# Densities of states near the Fermi level across crystals that contain barium

Here are densities of states near the Fermi level for 13 crystals that contain barium. None of these are measured. They were calculated with AM05 in VASP 6.6.1. These calculations start from structures relaxed with PBEsol. Note on the mass column: it is taken from the formula, not from the calculations.

```
crystal            structure  mean atomic mass (u)  DOS within 0.2 eV of the Fermi level (states/eV per atom)
BaTiCuH6               F-43m                 28.31                                                       0.86
BaHfTi2O6             P4/mmm                 50.75                                                       0.46
BaNbO3      cubic perovskite                 55.65                                                       0.24
Ba2SrRuO6                R-3                 55.93                                                       0.57
Ba2NbSiS6              P-3m1                 58.80                                                       0.32
Ba2NiMoS6              Fm-3m                 62.17                                                       0.65
BaMn2As2              I4/mmm                 79.41                                                       0.73
BaFe2As2              I4/mmm                 79.77                                                       0.62
BaNi2As2              I4/mmm                 80.91                                                       0.75
Ba2NiMoSe6             Fm-3m                 90.31                                                       0.87
Ba2CuMoSe6              I4/m                 90.80                                                       0.47
Ba2CuTeSe6              I4/m                 93.96                                                       0.24
Ba2CuWSe6               I4/m                 99.59                                                       0.66
```

Is density of states near the Fermi level related to mean atomic mass in this table? Not in any clear way. The mean atomic mass of BaNbO3 is 55.65 u. For Ba2SrRuO6, it is 55.93 u, nearly the same. But the density of states near the Fermi level values are 0.24 states/eV per atom and 0.57 states/eV per atom.